### Films that contain lithium, calculated surface energy, ionisation energy, electron affinity and minimum direct gap

Each row gives surface energy, ionisation energy, electron affinity and minimum direct gap for one of 11 films that contain lithium. The values come from PBE calculations in GPAW.

| crystal | crystal structure | film | surface energy (J/m²) | ionisation energy (eV) | electron affinity (eV) | minimum direct gap (eV) |
|---|---|---|---|---|---|---|
| NaLiSiH6(110) | F-43m | 5.0 Å | 0.326 | 4.9 | 2.74 | 2.245 |
| Li3As(110) | Fm-3m | 19.5 Å | 0.649 | 3.9 | 2.74 | 1.177 |
| LiZnSb(10-10) | P6_3mc | 11.6 Å | 0.788 | 4.1 | 3.88 | 0.586 |
| LiInSe2(010) | Pna2_1 | 12.8 Å | 0.340 | 6.0 | 4.25 | 1.784 |
| Na3Li3Sb2(11-20) | P3m1 | 12.7 Å | 0.333 | 3.6 | 2.80 | 0.756 |
| LiAg3Br4(010) | C2/m | 10.2 Å | 0.196 | 5.5 | 4.19 | 1.339 |
| LiMgAs(110) | half-Heusler | 6.6 Å | 0.670 | 4.6 | 3.34 | 1.331 |
| CsLiBr2(100) | P4/nmm | 7.8 Å | 0.148 | 5.8 | 1.76 | 4.078 |
| KLi2PS4(100) | I-42m | 9.8 Å | 0.257 | 5.8 | 3.22 | 2.569 |
| LiGaTe2(11-20) | R3m | 6.6 Å | 0.193 | 5.4 | 4.30 | 1.121 |
| LiMgH3(11-20) | R3c | 7.4 Å | 0.592 | 5.4 | 2.38 | 3.221 |

CsLiBr2(100) and LiZnSb(10-10) mark the two ends of the minimum direct gap range. The value is 4.078 eV for CsLiBr2(100) and 0.586 eV for LiZnSb(10-10). The minimum direct gap and the ionisation energy tend to increase together in this table. Compare LiMgH3(11-20) with LiInSe2(010). The minimum direct gap is 3.221 eV for LiMgH3(11-20) and 1.784 eV for LiInSe2(010). The ionisation energy is 5.4 eV for LiMgH3(11-20) and 6.0 eV for LiInSe2(010), so LiMgH3(11-20) has the lower ionisation energy despite its larger minimum direct gap.